# Crystals of space group I4/mmm: calculated basal-plane Drude plasma energy and elastic constant C12

I ran PBEsol calculations in VASP 6.6.1 for 13 crystals of space group I4/mmm, and the table below gives the basal-plane Drude plasma energy and elastic constant C12 that came out of them.

\begin{tabular}{lrr}
\hline
crystal & basal-plane Drude plasma energy (eV) & C12 (GPa) \\
\hline
RbO2 & 1.545 & 28.64 \\
SrNi2Ge2 & 5.298 & 34.99 \\
CaPd2Ge2 & 5.213 & 55.96 \\
CaPd2P2 & 4.446 & 64.74 \\
Hf2Hg & 4.319 & 73.49 \\
LuNi2Si2 & 4.630 & 79.31 \\
TaGa3 & 2.628 & 114.88 \\
InCuAg2 & 8.598 & 119.87 \\
Zr2HfC3 & 2.994 & 149.29 \\
ZrRu2Si2 & 4.425 & 151.86 \\
HfTi2C3 & 2.814 & 155.78 \\
Ta3Nb2 & 8.784 & 159.36 \\
LuNi2B2C & 4.787 & 172.11 \\
\hline
\end{tabular}

Of all the crystals in the table, LuNi2B2C has the highest elastic constant C12, at 172.11 GPa, while RbO2 has the lowest, at 28.64 GPa. As far as this table goes, the basal-plane Drude plasma energy shows no clear dependence on the elastic constant C12. The 3 crystals that contain carbon have a mean elastic constant C12 of 159.06 GPa, while the others average 88.31 GPa.